Listed are 16 crystals of two elements together with their mean nearest-neighbour distance, longitudinal speed of sound and Debye temperature. The numbers come from calculations with LDA, run in VASP 6.6.1.

```
crystal    structure  mean nearest-neighbour distance (Å)  longitudinal speed of sound (km/s)  elastic Debye temperature (K)
HgTe     zinc blende                               2.7954                                 2.9                         140.06
CuI      zinc blende                               2.5431                                 3.6                         195.84
PtSn2       fluorite                               2.7802                                 3.7                         192.53
GeTe             R3m                               2.8256                                 3.9                         262.19
CdS         wurtzite                               2.4990                                 4.3                         221.06
RhSn2       fluorite                               2.7185                                 4.3                         242.46
InP         wurtzite                               2.5231                                 4.9                         297.99
InN         wurtzite                               2.1390                                 5.6                         377.61
SnC      zinc blende                               2.1654                                 6.2                         479.06
ZrS        rock salt                               2.5710                                 6.4                         429.30
FeCo       CsCl type                               2.3928                                 6.5                         499.05
ScS        rock salt                               2.5540                                 7.3                         531.58
Si3Ge           R-3m                               2.3561                                 7.3                         525.70
GaN         wurtzite                               1.9297                                 7.5                         631.38
CrN        rock salt                               1.9963                                 8.5                         687.20
NbN           I4_1md                               2.1952                                 9.1                         830.00
```

At 9.1 km/s, NbN tops the table in longitudinal speed of sound, while HgTe sits at the bottom with 2.9 km/s. Looking down the table, you will see that a higher Debye temperature mostly comes with a higher longitudinal speed of sound, although not in every case. The trend does not hold for CdS compared with GeTe. Although CdS has the higher longitudinal speed of sound, 4.3 km/s against 3.9 km/s, its Debye temperature of 221.06 K is lower than the 262.19 K of GeTe. A mean longitudinal speed of sound of 7.7 km/s is found for the 4 crystals that contain nitrogen, against 5.1 km/s for the remaining ones.